## Computed density of states near the Fermi level, product of resistivity and mean free path and c-axis Drude plasma energy, crystals that contain indium

For 6 crystals that contain indium, the table gives the density of states near the Fermi level, product of resistivity and mean free path and c-axis Drude plasma energy as calculated with PBEsol in VASP.

```
crystal,structure,DOS within 0.2 eV of the Fermi level (states/eV per atom),resistivity × mean free path (×10⁻¹⁶ Ω m²),c-axis Drude plasma energy (eV)
InNiPd,P4/nmm,0.568,9.80,5.715
In2Ni,I4/mcm,0.444,10.52,5.416
Hf2InC,R-3m,0.244,19.86,2.215
InAg,P-3m1,0.339,8.90,7.884
In3NiPd,P3m1,0.307,14.57,4.488
In3Ni2,P-3m1,0.333,14.06,4.359
```

Of all crystals in the table, InNiPd has the highest density of states near the Fermi level (0.568 states/eV per atom) and Hf2InC the lowest (0.244 states/eV per atom). Most crystals that have a larger product of resistivity and mean free path show a lower density of states near the Fermi level. Compare InNiPd with InAg: InNiPd has the larger product of resistivity and mean free path, 9.80 ×10⁻¹⁶ Ω m² against 8.90 ×10⁻¹⁶ Ω m², while its density of states near the Fermi level of 0.568 states/eV per atom is higher than the 0.339 states/eV per atom of InAg.